# Crystals of space group Immm: minimum optical phonon frequency, density and formation energy

The table lists the minimum optical phonon frequency, density and formation energy of 7 crystals of space group Immm. All values were calculated with r2SCAN in the unnamed code.

<table>
<tr><th>crystal</th><th>min. optical phonon at Γ (cm⁻¹)</th><th>density (g/cm³)</th><th>formation energy (eV/atom)</th></tr>
<tr><td>TiMo3</td><td>185.4</td><td>8.9</td><td>-0.14</td></tr>
<tr><td>Sc2InN3</td><td>141.1</td><td>5.8</td><td>-1.40</td></tr>
<tr><td>NbCu2</td><td>124.0</td><td>8.9</td><td>0.11</td></tr>
<tr><td>TaCu2</td><td>115.0</td><td>12.5</td><td>0.14</td></tr>
<tr><td>SrMg2O3</td><td>112.9</td><td>4.2</td><td>-2.90</td></tr>
<tr><td>Hf2SiSnO8</td><td>53.8</td><td>7.8</td><td>-2.96</td></tr>
<tr><td>VCu2</td><td>131.3</td><td>8.2</td><td>0.12</td></tr>
</table>

There is a positive tendency. Where the density is higher, the formation energy is mostly higher too. An exception: TiMo3 has a higher density than VCu2 (8.9 g/cm³ against 8.2 g/cm³). Its formation energy is lower all the same (-0.14 eV/atom against 0.12 eV/atom).